# Crystals of three elements: volume per atom, minimum direct gap, formation energy and density

We calculate the volume per atom, minimum direct gap, formation energy and density of 9 crystals of three elements. We use r2SCAN+rVV10+SOC and run the calculations in the unnamed plane-wave code. The table below shows the results.

```
crystal   structure  volume per atom (Å³)  minimum direct gap (eV)  formation energy (eV/atom)  density (g/cm³)
Cd3Te2Se      I-4m2                32.425                     0.77                      -0.565            5.731
Cd2TeSe        P3m1                31.422                     0.39                      -0.592            5.699
Cd2TeSe       P-4m2                31.388                     0.70                      -0.598            5.706
CaHfF6        Fm-3m                19.050                     8.10                      -4.137            3.623
CaTiF6        Fm-3m                17.336                     5.38                      -3.926            2.418
CsAsF6          R-3                16.076                     6.86                      -2.709            4.155
TlAsF6          R-3                14.406                     5.23                      -2.338            5.667
LaIn2N3       P-3m1                14.315                     1.35                      -0.490            7.937
RbAsF6          R-3                14.314                     6.70                      -2.697            3.979
```

As a rule, a higher formation energy comes with a higher density. The rule is a tendency, not a law. Cd2TeSe (P-4m2) has a formation energy of -0.598 eV/atom and a density of 5.706 g/cm³. Cd2TeSe (P3m1) has a higher formation energy, -0.592 eV/atom. Its density, 5.699 g/cm³, is nonetheless lower. This pair goes against the trend. The density ranges from 2.418 g/cm³ for CaTiF6 to 7.937 g/cm³ for LaIn2N3.